Listed below are the elastic constant C44, transverse speed of sound and mean nearest-neighbour distance of 15 crystals of two elements. The numbers come from calculations with PBE as the method and GPAW 26.7.0 as the code. The mean atomic mass is given for reference and is obtained from the formula alone.

| crystal | C44 (GPa) | mean atomic mass (u) | transverse speed of sound (km/s) | mean nearest-neighbour distance (Å) |
|---|---|---|---|---|
| InCd3 (Cu3Au type) | 1.19 | 113 | 0.72 | 3.220 |
| TlSe (I4/mcm) | 5.94 | 142 | 1.07 | 2.922 |
| CsI (CsCl type) | 4.05 | 130 | 1.14 | 4.044 |
| InPd (CsCl type) | 44.54 | 111 | 1.65 | 2.859 |
| MgTe (zinc blende) | 17.39 | 76 | 1.84 | 2.815 |
| SrCl2 (fluorite) | 8.44 | 53 | 2.09 | 3.052 |
| LaSb (rock salt) | 18.48 | 130 | 2.18 | 3.272 |
| In2S3 (R-3c) | 17.47 | 65 | 2.19 | 2.588 |
| WN (wurtzite) | 59.45 | 99 | 2.29 | 2.001 |
| CdO (rock salt) | 47.11 | 64 | 2.36 | 2.381 |
| PdIr (P4/mmm) | 146.44 | 149 | 2.62 | 2.745 |
| Pd3Ru (Cu3Au type) | 115.76 | 105 | 2.69 | 2.760 |
| NiSi2 (fluorite) | 68.74 | 38 | 3.17 | 2.360 |
| SnO2 (Pa-3) | 101.49 | 50 | 3.70 | 2.106 |
| BAs (zinc blende) | 144.78 | 43 | 4.96 | 2.085 |

As a rule, where the elastic constant C44 is higher, the transverse speed of sound is higher too. PdIr and SnO2 go against this tendency: PdIr has the higher elastic constant C44 (146.44 GPa against 101.49 GPa), yet its transverse speed of sound is lower, 2.62 km/s against 3.70 km/s. A mean transverse speed of sound of 1.52 km/s is found for the 3 crystals that contain indium, compared with 2.51 km/s for all others.